Gap between filled and empty levels and maximum atomic spin moment of point defects in crystals that contain silicon

The table below lists the gap between filled and empty levels and maximum atomic spin moment of 9 point defects in crystals that contain silicon, calculated with LDA in VASP 6.6.1. Each crystal structure had first been relaxed with r2SCAN, and these calculations build on that.

| crystal | crystal structure | defect | gap between filled and empty levels (eV) | max. spin moment of an atom (μB) |
|---|---|---|---|---|
| ZnSiO3 | Imm2 | 5.56% N | 0.428 | 0.449 |
| CoSi | P2_13 | Ni-doped, cell of 32 atoms | 0.000 | 0.001 |
| SrSiO3 | C2/c | In-doped, cell of 30 atoms | 0.000 | 0.141 |
| Zr3Si3N8 | R3 | Ge-doped, cell of 28 atoms | 0.000 | 0.112 |
| SiGe | Cm | Mn-doped, cell of 36 atoms | 0.000 | 3.046 |
| SiC | R3m | V-doped, cell of 70 atoms | 0.000 | 0.854 |
| Si3Ge3N8 | Cc | Ge vacancy (site 1 of 3), cell of 27 atoms | 0.000 | 0.573 |
| K3SiF7 | P4/mbm | F vacancy (3-fold site), cell of 43 atoms | 1.028 | 0.200 |
| MgSiO3 | C2/c | 25% Sb | 0.000 | 0.208 |

The gap between filled and empty levels does not follow the maximum atomic spin moment in any clear way here.